### A table of volume per atom, maximum zone-centre phonon frequency without LO shift and minimum optical phonon frequency for crystals of space group C2/m

We calculated the volume per atom, maximum zone-centre phonon frequency without LO shift and minimum optical phonon frequency of 9 crystals of space group C2/m with MACE-MPA-0+D3(BJ), using MACE 0.3.16, and collected the results in the table.

```
crystal,volume per atom (Å³),"max. phonon at Γ, no LO shift (cm⁻¹)",min. optical phonon at Γ (cm⁻¹)
Ce3SnO8,12.839,561.1,107.8
Bi4Se3S3,27.009,248.1,42.8
LaTaSn2O6,15.450,749.9,-76.7
Sr2ZrHfO6,13.934,781.2,76.2
Y2Sc3N5,12.609,571.3,176.6
LiBiI4,36.586,220.9,36.6
AsS2,22.307,448.6,-75.5
Ca2TaBiO6,14.082,736.7,-56.6
HfPt2Se6,22.389,218.0,28.1
```

Start with the extremes: the volume per atom is largest for LiBiI4, at 36.586 Å³, and smallest for Y2Sc3N5, at 12.609 Å³. Crystals with a larger volume per atom mostly have a lower maximum zone-centre phonon frequency without LO shift. Not every pair follows this. For LaTaSn2O6 and Ce3SnO8 the volume per atom is 15.450 Å³ and 12.839 Å³, and the maximum zone-centre phonon frequency without LO shift is 749.9 cm⁻¹ and 561.1 cm⁻¹, so LaTaSn2O6 has the larger volume per atom but the higher maximum zone-centre phonon frequency without LO shift. Take one more pair, Sr2ZrHfO6 and Y2Sc3N5. The volume per atom is 13.934 Å³ for Sr2ZrHfO6 and 12.609 Å³ for Y2Sc3N5, so Sr2ZrHfO6 has the larger volume per atom. Still, the maximum zone-centre phonon frequency without LO shift of Sr2ZrHfO6 (781.2 cm⁻¹) is higher than that of Y2Sc3N5 (571.3 cm⁻¹).

The table lists imaginary frequencies as negative numbers. If one appears, the structure is not stable in this form.